Computed change in volume per atom, distance to the site's neighbours and maximum gap near the Fermi level in point defects in crystals that contain silicon

Shown below are 8 point defects in crystals that contain silicon with their change in volume per atom, distance to the site's neighbours and maximum gap near the Fermi level. All values were calculated with PBE using VASP.

| crystal | crystal structure | defect | change in volume (%) | mean distance to neighbours (Å) | max. gap near the Fermi level (eV) |
|---|---|---|---|---|---|
| Si5Ge3 | Cm | 8.33% Bi | 1.991 | 2.69 | 0.266 |
| CdSiAs2 | I-42d | Al-doped, cell of 32 atoms | -0.592 | 2.54 | 0.328 |
| SiSn3O8 | Cmmm | Cl-doped, cell of 24 atoms | 9.656 | 2.44 | 0.472 |
| Si | P6_3/mmc | Ga-doped, cell of 36 atoms | 0.361 | 2.40 | 0.372 |
| Si2GeN4 | Cc | Se-doped, cell of 28 atoms | 6.784 | 2.29 | 1.409 |
| TiSiC2 | P6_3mc | 25% Sb | 6.519 | 2.16 | 0.380 |
| SiC | Imm2 | B-doped, +2.25% biaxial strain in the (110) plane, cell of 32 atoms | 0.493 | 1.97 | 0.952 |
| SiSnC2 | P3m1 | 12.5% B | -2.031 | 1.86 | 1.244 |

On the whole, the crystals whose maximum gap near the Fermi level is larger are those whose distance to the site's neighbours is smaller. The trend does not hold everywhere. Compared with B-doped SiC, Se-doped Si2GeN4 has a larger maximum gap near the Fermi level (1.409 eV against 0.952 eV), but its distance to the site's neighbours is larger (2.29 Å against 1.97 Å). Among these crystals, the maximum gap near the Fermi level is largest for Se-doped Si2GeN4 and smallest for Si5Ge3 with 8.33% Bi, at 1.409 eV and 0.266 eV respectively.